Crystals that contain bismuth and their calculated minimum direct gap and shear modulus

The following table summarises the minimum direct gap and shear modulus obtained so far for 9 crystals that contain bismuth. Every value comes from a calculation with PBEsol, run in the unnamed plane-wave code.

```
crystal     structure  minimum direct gap (eV)  shear modulus (GPa)
MgZnBi4O12         Pm                     0.17                 48.9
K3Bi            Fm-3m                     0.26                  6.8
Ba3Bi2O6       I4/mmm                     0.94                 33.0
NaBiO3           C2/m                     1.24                 23.9
BiVO4          P4/nbm                     1.38                 47.1
KBiO2            R-3m                     1.67                 39.8
AlBiO3            R3c                     2.94                 80.0
LaSc2BiO6          R3                     2.98                 64.7
SrBiClO2         Cmcm                     3.48                 16.5
```

No consistent trend links the minimum direct gap to the shear modulus across these crystals. Of all the entries, SrBiClO2 shows the largest minimum direct gap, namely 3.48 eV, and MgZnBi4O12 the smallest, namely 0.17 eV.